### Maximum atomic orbital moment and net spin moment per atom of crystals that contain gadolinium

The table below lists the maximum atomic orbital moment and net spin moment per atom of 20 crystals that contain gadolinium, all calculated with PBEsol+SOC in VASP 6.6.1. These runs used structures relaxed previously with PBEsol.

| crystal | structure | max. orbital moment of an atom (μB) | net moment per atom (μB) |
|---|---|---|---|
| GdMg2Pt9 | R-3m | 0.092 | 0.6 |
| KGdTe2 | R-3m | 0.078 | 1.7 |
| Gd2BiN | P4/nmm | 0.051 | 3.5 |
| Gd2BiO2 | I4/mmm | 0.042 | 2.8 |
| Gd4BiSbO4 | P4/mmm | 0.030 | 2.8 |
| Gd2SbO2 | I4/mmm | 0.026 | 2.8 |
| GdGa3O6 | R3 | 0.018 | 0.7 |
| Gd2CuO4 | I4/mmm | 0.018 | 2.0 |
| GdInO3 | P3m1 | 0.017 | 1.4 |
| Gd3YSc4O12 | Pm | 0.017 | 1.0 |
| GdY3Sc4O12 | Pm | 0.017 | 0.3 |
| GdYSc2O6 | Pmn2_1 | 0.017 | 0.7 |
| GdScO3 | Pnma | 0.017 | 1.4 |
| GdBi2ClO4 | P4/mmm | 0.016 | 0.9 |
| Gd2O3 | P-3m1 | 0.016 | 2.8 |
| GdGaO3 | C2/m | 0.016 | 1.4 |
| Gd4BiSbN4 | P4/mmm | 0.016 | 2.5 |
| GdInO3 | P-3m1 | 0.015 | 1.4 |
| GdNbO4 | I4_1/a | 0.015 | 1.2 |
| Gd2C | R-3m | 0.007 | 5.1 |

As far as this table goes, knowing the maximum atomic orbital moment of a crystal tells one little about its net spin moment per atom.